**Band gaps of crystals of two elements**

Calculations with LDA in Quantum ESPRESSO gave band gaps for 9 crystals of two elements, as tabulated below. All structures had been relaxed with PBEsol before these calculations. The mean atomic mass column is derived from the formula and was not calculated.

```
crystal  structure  mean atomic mass (u)  band gap (eV)
Ti2Co       I4/mmm                    52            0.0
FeCo     CsCl type                    57            0.0
CaGe2       I4/mmm                    62            0.0
NiPt          R-3m                   127            0.0
SiGe2        P-3m1                    58            0.4
Nb2O5         Cmmm                    38            1.5
Nb2O5         C2/m                    38            2.3
GeO2      P4_12_12                    35            3.3
ZrO2        P3_121                    41            4.5
```

The 4 entries that contain oxygen have an average band gap of 2.9 eV, compared with 0.1 eV for all other entries. Mean atomic mass generally runs against band gap: crystals whose band gap is larger mostly have a lower mean atomic mass. SiGe2 and Ti2Co do not fit this pattern. Band gap is larger for SiGe2 (0.4 eV against 0.0 eV), while its mean atomic mass is higher (58 u against 52 u).